The table lists the Young's modulus and mean nearest-neighbour distance of 18 crystals that contain sulfur, calculated with PET-OMat-S in UPET. The mean atomic mass does not come from the calculations. It follows from the formula.

```
crystal      structure  Young's modulus (GPa)  mean nearest-neighbour distance (Å)  mean atomic mass (u)
MgZnHg2S4         P3m1                  53.97                                2.462                    77
Mg5Zn3SeS7        P3m1                  57.98                                2.425                    39
AlGaTeS2          Pmm2                  44.74                                2.365                    58
Ge3TeSeS          P3m1                  48.43                                2.686                    76
Co2CS           Pmn2_1                 134.36                                1.961                    40
TiNbS4            Cmmm                  72.26                                2.407                    45
Cd2TeS           P-4m2                  40.34                                2.671                    96
CdHg3TeSeS2       Amm2                  36.39                                2.648                   123
Fe2SbAsS2         P2_1                 237.20                                2.283                    62
ZnBe3SeS3          R3m                 126.13                                2.166                    33
Zn3CdHg2S6          P1                  60.59                                2.414                    75
Cu3AsSeS3          R3m                  62.63                                2.307                    55
Mg3CdS4          P-43m                  50.36                                2.481                    39
CdS           wurtzite                  47.16                                2.570                    72
ZnBe3Se3S          R3m                 112.43                                2.221                    45
Mg3Zn2CdS6        P3m1                  58.77                                2.421                    42
Zn3BeSeS3         P3m1                  89.71                                2.308                    48
CdCu2SiS4         Ama2                  39.94                                2.228                    49
```

Crystals with a larger mean nearest-neighbour distance mostly have a lower Young's modulus. Mg5Zn3SeS7 breaks the pattern relative to CdCu2SiS4. Its mean nearest-neighbour distance is larger (2.425 Å against 2.228 Å), and still its Young's modulus is higher (57.98 GPa against 39.94 GPa). Likewise, MgZnHg2S4 shows a larger mean nearest-neighbour distance than AlGaTeS2 (2.462 Å versus 2.365 Å) and still has a Young's modulus (53.97 GPa) that is higher than that of AlGaTeS2 (44.74 GPa).

These results say nothing about whether every crystal here can actually be made. Some are known only from calculations.